# Crystals that contain tin: volume per atom and density

The table below lists the volume per atom and density of 6 crystals that contain tin, and every value in it was calculated with PBE in VASP 6.6.1.

| crystal | structure | volume per atom (Å³) | density (g/cm³) |
|---|---|---|---|
| Ca2SnN | P4/mmm | 26.7 | 3.31 |
| MgSnO2 | P-4m2 | 15.9 | 4.57 |
| Ga2SnSe3 | P4mm | 27.2 | 5.03 |
| SnO | Pmmn | 18.9 | 5.91 |
| Ge3Sn2 | P4/mmm | 25.0 | 6.04 |
| MoSn3 | P6_3/mmc | 22.3 | 8.42 |

Knowing the volume per atom of a crystal in this table does not tell us much about its density, since the two show no clear relation here. The link between these quantities is simple. Density is the mean atomic mass divided by the volume per atom, and if we work in u and Å³, multiplying by 1.6605 gives the value in g/cm³.